## Single layers that contain sulfur: work function and density of states near the Fermi level

The entries in the table are the work function and density of states near the Fermi level of 16 single layers that contain sulfur, computed with PBE in VASP 6.6.1. The crystal structures used here had been relaxed beforehand with PBEsol.

| crystal | work function (eV) | DOS within 0.2 eV of the Fermi level (states/eV per atom) |
|---|---|---|
| Re3Se2S4 | 4.2 | 0.367 |
| ReSeS | 4.2 | 0.540 |
| Ta3Se4S2 | 4.8 | 0.495 |
| Nb3Se4S2 | 5.0 | 0.604 |
| VMoS4 | 5.3 | 0.386 |
| Nb2SnS6 | 5.5 | 0.210 |
| TiVS4 | 5.6 | 0.551 |
| TiMo2S6 | 5.7 | 0.223 |
| ZrVS4 | 5.8 | 0.503 |
| HfVS4 | 5.8 | 0.444 |
| TaWS4 | 5.8 | 0.412 |
| Nb3Se2S4 | 5.8 | 0.769 |
| TiVSnS6 | 5.8 | 0.456 |
| NbWS4 | 5.9 | 0.454 |
| VSnS4 | 5.9 | 0.441 |
| TiVPbS6 | 6.0 | 0.261 |

If the crystals are sorted by work function, their density of states near the Fermi level shows no clear pattern. Of the crystals listed, Nb3Se2S4 has the highest density of states near the Fermi level, 0.769 states/eV per atom, and Nb2SnS6 the lowest, 0.210 states/eV per atom. The mean density of states near the Fermi level is 0.555 states/eV per atom for the 5 crystals that contain selenium and 0.395 states/eV per atom for all other crystals in the table.